Mean nearest-neighbour distance and surface energy for a set of films with (010) faces

The following table summarises the mean nearest-neighbour distance and surface energy of 13 films with (010) faces, each calculated with PET-OMat-S+D3(BJ) as implemented in UPET.

| crystal | crystal structure | film | mean nearest-neighbour distance (Å) | surface energy (J/m²) |
|---|---|---|---|---|
| Si2GeN4(010) | P2_1/m | 7.4 Å | 1.71 | 2.8 |
| MgSiN2(010) | Pna2_1 | 9.7 Å | 1.79 | 2.4 |
| Li3Al2GaO6(010) | C2/m | 4.3 Å | 1.86 | 2.5 |
| Zn2SO(010) | Cm | 10.4 Å | 2.04 | 0.7 |
| AlB2AsP2(010) | Imm2 | 5.2 Å | 2.06 | 1.4 |
| Ga3As2P(010) | Imm2 | 6.0 Å | 2.40 | 0.9 |
| In3BiS6(010) | P2_1/m | 3.9 Å | 2.47 | 0.4 |
| GaIn4AsP4(010) | Cm | 8.2 Å | 2.48 | 0.8 |
| Cd4TeSeS2(010) | Cm | 4.3 Å | 2.54 | 0.4 |
| GaIn2SbAs2(010) | Cm | 8.6 Å | 2.56 | 0.6 |
| GaIn5As6(010) | Cm | 6.5 Å | 2.59 | 0.7 |
| Zn2Hg3Te4Se(010) | Cm | 9.0 Å | 2.62 | 0.3 |
| CdHg2Te3(010) | Imm2 | 13.8 Å | 2.80 | 0.3 |

In most cases, a higher surface energy goes together with a smaller mean nearest-neighbour distance. GaIn5As6(010) is an exception to this trend: its surface energy is higher than that of In3BiS6(010) (0.7 J/m² against 0.4 J/m²), yet its mean nearest-neighbour distance is larger (2.59 Å against 2.47 Å). The mean nearest-neighbour distance ranges from 1.71 Å for Si2GeN4(010) to 2.80 Å for CdHg2Te3(010).